We consider here 6 point defects in crystals that contain ruthenium, whose distance to the site's neighbours, gap between filled and empty levels and change in volume per atom were computed with r2SCAN+rVV10 in the unnamed plane-wave code and are listed in the table that follows.

| crystal | crystal structure | defect | mean distance to neighbours (Å) | gap between filled and empty levels (eV) | change in volume (%) |
|---|---|---|---|---|---|
| NiRuSiGe | P2_1 | 25% Au | 2.734 | 0.000 | 3.0 |
| RuP2 | Pnnm | Co-doped, cell of 24 atoms | 2.300 | 0.263 | -1.1 |
| RuS2 | Pa-3 | Se-doped, cell of 48 atoms | 2.374 | 0.808 | 0.6 |
| Ba3NaRu2O9 | P6_3/mmc | La-doped, cell of 30 atoms | 2.869 | 0.000 | -3.1 |
| NiRuSi2 | P2_1 | 25% Ir | 2.643 | 0.000 | 0.3 |
| RuSi | P2_13 | 6.25% Fe | 2.643 | 0.237 | -1.0 |

For the other crystals the mean gap between filled and empty levels is 0.357 eV, while for the 3 that contain silicon it is 0.079 eV. On the whole, crystals with a larger gap between filled and empty levels have a smaller distance to the site's neighbours, though the tendency is not without exceptions. Compare Se-doped RuS2 with Co-doped RuP2. With 0.808 eV against 0.263 eV, Se-doped RuS2 has a larger gap between filled and empty levels, yet its distance to the site's neighbours of 2.374 Å is larger than the 2.300 Å of Co-doped RuP2.